This table summarizes volume per atom and minimum direct gap of 9 crystals that contain oxygen, as computed at the PBE+D2 level with Quantum ESPRESSO.

| crystal | structure | volume per atom (Å³) | minimum direct gap (eV) |
|---|---|---|---|
| Sr2VInO6 | Fm-3m | 12.715 | 1.739 |
| SiO2 | Ima2 | 17.811 | 5.939 |
| Sr2InPO6 | Fm-3m | 11.657 | 1.262 |
| NiO2 | P-3m1 | 9.776 | 0.908 |
| SrTiO3 | cubic perovskite | 12.032 | 2.223 |
| As2O3 | Fdd2 | 17.100 | 3.328 |
| TiO2 | Fd-3m | 24.494 | 3.304 |
| SiO2 | P6_222 | 13.851 | 5.821 |
| SiO2 | fluorite | 7.880 | 2.106 |

With 24.494 Å³, the volume per atom of TiO2 is the largest in the set. At the other end, SiO2 (fluorite) has 7.880 Å³. Where the minimum direct gap is larger, the volume per atom is usually larger too. This does not hold for SiO2 (P6_222) and TiO2: SiO2 (P6_222) has the larger minimum direct gap (5.821 eV against 3.304 eV), but its volume per atom is smaller (13.851 Å³ against 24.494 Å³). For As2O3 and TiO2, the minimum direct gaps almost coincide at 3.328 eV and 3.304 eV, while the volumes per atom are 17.100 Å³ and 24.494 Å³.